The minimum direct gap, mean nearest-neighbour distance and surface energy of films that contain zinc

Calculations with HSE06 in the unnamed code provide the minimum direct gap, mean nearest-neighbour distance and surface energy of 10 films that contain zinc, which are set out in the table below.

| crystal | crystal structure | film | minimum direct gap (eV) | mean nearest-neighbour distance (Å) | surface energy (J/m²) |
|---|---|---|---|---|---|
| ZnBeTe2(110) | I-42d | 8.3 Å | 3.0 | 2.45 | 0.339 |
| Zn2Cd2SeS3(11-20) | R3m | 6.0 Å | 2.8 | 2.38 | 0.407 |
| MgZnTe2(110) | I-42d | 15.5 Å | 2.9 | 2.67 | 0.309 |
| ZnInAsTe(11-20) | R3m | 8.6 Å | 1.8 | 2.54 | 0.404 |
| Ba3ZnN2O(110) | P4/mmm | 11.5 Å | 1.3 | 2.26 | 0.330 |
| ZnCd4Te4Se(100) | I-4m2 | 9.0 Å | 2.1 | 2.69 | 0.238 |
| Zn2Cd3Te3S2(11-20) | R3m | 6.4 Å | 2.5 | 2.54 | 0.214 |
| LaZnPO(101) | P4/nmm | 7.3 Å | 2.0 | 2.33 | 0.808 |
| Mg2ZnCdSe4(100) | I-42m | 5.9 Å | 1.7 | 2.39 | 0.996 |
| ZnSiO3(11-20) | R-3 | 9.5 Å | 4.8 | 1.76 | 1.174 |

On the whole, crystals with a higher surface energy tend to have a smaller mean nearest-neighbour distance, although the tendency is not without exceptions. Mg2ZnCdSe4(100) runs against this tendency: its surface energy of 0.996 J/m² is higher than that of Ba3ZnN2O(110) (0.330 J/m²), yet its mean nearest-neighbour distance, 2.39 Å, is larger than the 2.26 Å found for Ba3ZnN2O(110). Within this set, ZnSiO3(11-20) has the highest surface energy, at 1.174 J/m², whereas Zn2Cd3Te3S2(11-20) has the lowest surface energy, at 0.214 J/m². Taken as a group, the 5 crystals that contain tellurium show a mean surface energy of 0.301 J/m², compared with 0.743 J/m² for the others.